Computed change in volume per atom and distance to the site's neighbours across point defects in crystals that contain oxygen

Here we present change in volume per atom and distance to the site's neighbours for 13 point defects in crystals that contain oxygen, all calculated with PET-OMat-S+D3(BJ) in UPET 0.3.1.

<table>
<tr><th>crystal</th><th>crystal structure</th><th>defect</th><th>change in volume (%)</th><th>mean distance to neighbours (Å)</th></tr>
<tr><td>Li2O</td><td>Pnma</td><td>As-doped, cell of 48 atoms</td><td>8.846</td><td>2.3208</td></tr>
<tr><td>Zr3HfO8</td><td>Pmm2</td><td>Y-doped, cell of 24 atoms</td><td>2.072</td><td>2.2523</td></tr>
<tr><td>SnO</td><td>Pmn2_1</td><td>12.5% F, −0.5% biaxial strain in the (010) plane</td><td>-0.575</td><td>2.3487</td></tr>
<tr><td>LuIO</td><td>P4/nmm</td><td>S-doped, cell of 24 atoms</td><td>-1.372</td><td>3.5931</td></tr>
<tr><td>SnPbO2</td><td>P4/nmm</td><td>12.5% N, +1.6% biaxial strain in the (001) plane</td><td>-0.667</td><td>2.3030</td></tr>
<tr><td>Li3CrO4</td><td>Pmn2_1</td><td>12.5% F</td><td>1.164</td><td>1.9275</td></tr>
<tr><td>TaNO</td><td>P2_1/c</td><td>S-doped, cell of 24 atoms</td><td>4.452</td><td>2.3462</td></tr>
<tr><td>In2O3</td><td>R-3c</td><td>25% Ce</td><td>6.841</td><td>2.3746</td></tr>
<tr><td>Na2AlInSi4O12</td><td>C2</td><td>Li-doped, cell of 40 atoms</td><td>-0.890</td><td>2.3312</td></tr>
<tr><td>BaSnP2O8</td><td>C2/m</td><td>25% Si</td><td>1.672</td><td>1.6310</td></tr>
<tr><td>Sr2CrClO4</td><td>Pbcm</td><td>Br-doped, cell of 32 atoms</td><td>0.131</td><td>3.5069</td></tr>
<tr><td>HfTiO4</td><td>P2_12_12</td><td>6.25% F</td><td>1.240</td><td>2.1767</td></tr>
<tr><td>ZrO2</td><td>P4_2/nmc</td><td>N-doped, cell of 24 atoms</td><td>0.674</td><td>2.0941</td></tr>
</table>

The change in volume per atom is largest for As-doped Li2O (8.846 %) and smallest for S-doped LuIO (-1.372 %). Here the distance to the site's neighbours and the change in volume per atom appear largely unrelated. For As-doped Li2O and S-doped TaNO, the distance to the site's neighbours is almost the same (2.3208 Å and 2.3462 Å), while the change in volume per atom differs markedly (8.846 % and 4.452 %).